Listed below are 8 crystals of space group Amm2 together with their band gap and effective hole mass, as calculated in VASP at the SCAN level. The geometries used here come from an earlier relaxation with r2SCAN. The mean atomic mass in the table is not a calculated result. It follows directly from the chemical formula.

| crystal | mean atomic mass (u) | band gap (eV) | hole mass (mₑ) |
|---|---|---|---|
| KLaHf2O6 | 63.10 | 4.030 | 1.372 |
| KScHf2O6 | 53.70 | 3.898 | 1.762 |
| ZrHfSi2O8 | 37.82 | 3.498 | 1.485 |
| MgHfTiO5 | 41.33 | 3.427 | 2.999 |
| ZrSiGe2O6 | 36.06 | 2.949 | 0.879 |
| Al3InAs4 | 61.93 | 1.496 | 0.215 |
| Ca8Bi3AsO2 | 75.32 | 1.192 | 0.234 |
| SnAs2H5CI3 | 55.53 | 0.893 | 0.838 |

As a general trend, a crystal with a larger effective hole mass tends to have a larger band gap too. The trend does not hold for MgHfTiO5 and KLaHf2O6. Although the effective hole mass of MgHfTiO5 is larger (2.999 mₑ against 1.372 mₑ), its band gap of 3.427 eV is smaller than the 4.030 eV of KLaHf2O6.

Calculations of this kind do not show whether all of these crystals can actually be made, and some of them exist only on paper.